Calculated net spin moment per atom and mean nearest-neighbour distance for crystals that contain cobalt

This table holds calculated values of net spin moment per atom and mean nearest-neighbour distance for 11 crystals that contain cobalt. The calculations used PBEsol and were run in VASP.

<table>
<tr><th>crystal</th><th>structure</th><th>net moment per atom (μB)</th><th>mean nearest-neighbour distance (Å)</th></tr>
<tr><td>ZnCoS2</td><td>Cm</td><td>0.0</td><td>2.2201</td></tr>
<tr><td>Fe4Co4CO</td><td>Pmmm</td><td>1.5</td><td>1.9966</td></tr>
<tr><td>CoNi2</td><td>fluorite</td><td>1.1</td><td>2.2901</td></tr>
<tr><td>CoCu</td><td>P4/mmm</td><td>0.8</td><td>2.4267</td></tr>
<tr><td>MnCoSb4</td><td>P2/m</td><td>0.3</td><td>2.5343</td></tr>
<tr><td>CoNi2Cu</td><td>R3m</td><td>0.7</td><td>2.4390</td></tr>
<tr><td>CoAuAs</td><td>P-62m</td><td>0.3</td><td>2.4955</td></tr>
<tr><td>Cd2Co</td><td>Fddd</td><td>0.4</td><td>2.6258</td></tr>
<tr><td>Co2NiPtSi2Ge2</td><td>P4mm</td><td>0.0</td><td>2.3646</td></tr>
<tr><td>CoCu2GeSe4</td><td>I-42m</td><td>0.3</td><td>2.3456</td></tr>
<tr><td>CoNiO2</td><td>C2/m</td><td>0.0</td><td>2.0578</td></tr>
</table>

We find no clear link between the net spin moment per atom and the mean nearest-neighbour distance for this set of crystals. The mean nearest-neighbour distance is largest for Cd2Co at 2.6258 Å and smallest for Fe4Co4CO at 1.9966 Å.